## The minimum direct gaps of crystals with the cubic perovskite structure

Calculations with GPAW at the GLLB-SC level furnish the minimum direct gaps of the 6 crystals with the cubic perovskite structure collected in the following table. The calculations start from structures that had been relaxed with HSE06. The mean atomic mass depends only on the formula and is therefore not a calculated quantity.

| crystal | minimum direct gap (eV) | mean atomic mass (u) |
|---|---|---|
| CaSiO3 | 8.20 | 23 |
| MgSnO3 | 4.93 | 38 |
| CaSnO3 | 4.92 | 41 |
| SrSnO3 | 4.31 | 51 |
| KTaO3 | 4.99 | 54 |
| BaSnO3 | 3.37 | 61 |

The minimum direct gap is largest for CaSiO3, with 8.20 eV, and smallest for BaSnO3, with 3.37 eV. The mean atomic mass and the minimum direct gap broadly move in opposite directions: where the one is higher, the other is usually smaller. Compare KTaO3 with CaSnO3. With 54 u against 41 u, KTaO3 has a higher mean atomic mass, yet its minimum direct gap of 4.99 eV is larger than the 4.92 eV of CaSnO3. In the series MgSnO3 4.93 eV, CaSnO3 4.92 eV, SrSnO3 4.31 eV, BaSnO3 3.37 eV, only one element changes, moving down a group of the periodic table, and the minimum direct gap falls at each step.